## Table: volume per atom and density, crystals that contain mercury

Table of volume per atom and density, calculated with LDA in GPAW 26.7.0, covering 12 crystals that contain mercury.

```
crystal     structure  volume per atom (Å³)  density (g/cm³)
CdHg3Te4        P-43m                33.068              7.7
Mg3HgTe4        P-43m                32.447              5.0
MnHg2Te3           Cm                31.105              7.5
HgPb2Te3        P-3m1                30.095              9.2
HgSb3      Cu3Au type                25.130              9.3
MgHg        CsCl type                19.558              9.5
CdHgS2           R-3m                19.427              8.1
Zr3Nb3Hg2         R32                18.904             10.5
HgPtSi2         P-3m1                18.273             10.3
ZrHgIr4         F-43m                16.122             18.2
HgPbF4         P4/mmm                14.787              9.1
HgF2         fluorite                13.568              9.7
```

Of all entries, CdHg3Te4 shows the largest volume per atom (33.068 Å³) and HgF2 the smallest (13.568 Å³). Most crystals with a larger volume per atom have a lower density, but the trend is not strict.

Compare MgHg with HgPbF4: MgHg has the larger volume per atom (19.558 Å³ against 14.787 Å³) but the higher density (9.5 g/cm³ against 9.1 g/cm³). MgHg is the denser of the two even though its volume per atom is larger. The reason is its heavier atoms: a mean atomic mass of 112.45 u against 80.63 u for HgPbF4. Mean volume per atom: 31.679 Å³ for the 4 crystals that contain tellurium, 18.221 Å³ for the rest.